The table below lists the change in volume per atom, gap between filled and empty levels and distance to the site's neighbours of 10 hafnium-doped crystals, all calculated with r2SCAN in VASP 6.6.1.

```
crystal     crystal structure                      defect  change in volume (%)  gap between filled and empty levels (eV)  mean distance to neighbours (Å)
NbP                    I4_1md  Hf-doped, cell of 36 atoms                   0.7                                     0.000                            2.582
ScAlGa2O6                  R3  Hf-doped, cell of 40 atoms                   1.7                                     0.000                            2.088
YSc4InN6                   Cm  Hf-doped, cell of 24 atoms                  −0.2                                     0.000                            2.235
Sc5AlN6                  C2/m  Hf-doped, cell of 24 atoms                  −0.1                                     0.000                            2.199
Sc5In2N7                 C2/m  Hf-doped, cell of 28 atoms                   0.1                                     0.000                            2.218
ScAl3N4                    Cm  Hf-doped, cell of 32 atoms                   0.6                                     0.493                            2.058
ZrSiC2                   P3m1  Hf-doped, cell of 32 atoms                  −0.2                                     1.075                            2.129
Ge3N4                   I-43d  Hf-doped, cell of 28 atoms                   2.6                                     2.155                            2.021
BaSr2Ti3O9              P-3m1  Hf-doped, cell of 30 atoms                   2.4                                     2.365                            2.050
ZrGe3O8                  Immm  Hf-doped, cell of 24 atoms                   3.6                                     2.417                            2.047
```

Crystals with a larger distance to the site's neighbours mostly have a smaller gap between filled and empty levels, though not in every case. Compare Hf-doped ZrSiC2 and Hf-doped ScAlGa2O6: Hf-doped ZrSiC2 has a distance to the site's neighbours of 2.129 Å and Hf-doped ScAlGa2O6 one of 2.088 Å, so Hf-doped ZrSiC2 has the larger distance to the site's neighbours. Its gap between filled and empty levels is larger, though: 1.075 eV for Hf-doped ZrSiC2, 0.000 eV for Hf-doped ScAlGa2O6. For the 5 crystals that contain scandium, the gap between filled and empty levels averages 0.099 eV. The others average 1.602 eV.